Computed mean nearest-neighbour distance, transverse speed of sound and minimum optical phonon frequency of crystals of space group Cm that contain nitrogen

The table below covers 7 crystals of space group Cm that contain nitrogen. Its columns give the mean nearest-neighbour distance, transverse speed of sound and minimum optical phonon frequency. None of these values was measured. They come from PET-MAD-S 1.6 calculations in UPET 0.3.1.

| crystal | mean nearest-neighbour distance (Å) | transverse speed of sound (km/s) | min. optical phonon at Γ (cm⁻¹) |
|---|---|---|---|
| Al3GaIn2N6 | 1.940 | 4.29 | 99.0 |
| Sc3GaIn2N6 | 2.059 | 2.79 | 84.4 |
| HfTi5CN5 | 2.109 | 4.79 | 132.1 |
| ZrHf2TiN4 | 2.215 | 3.65 | 115.5 |
| Zr3Hf3CN5 | 2.268 | 3.96 | 128.4 |
| Zr5HfC3N3 | 2.294 | 4.20 | 125.8 |
| Al6GaAs6N | 2.296 | 3.33 | 63.1 |

HfTi5CN5 has the highest minimum optical phonon frequency in the table, at 132.1 cm⁻¹. Al6GaAs6N has the lowest minimum optical phonon frequency, at 63.1 cm⁻¹. In most cases a higher minimum optical phonon frequency goes with a higher transverse speed of sound. The tendency does not always hold. For Zr3Hf3CN5 the minimum optical phonon frequency is 128.4 cm⁻¹, for Al3GaIn2N6 it is 99.0 cm⁻¹. The transverse speed of sound of Zr3Hf3CN5 is 3.96 km/s, which is lower than the 4.29 km/s of Al3GaIn2N6. Among the crystals that contain gallium, 3 in all, the mean minimum optical phonon frequency is 82.2 cm⁻¹. Among the others it is 125.5 cm⁻¹.

These results say nothing about whether each crystal can be made. Some of them exist only on paper.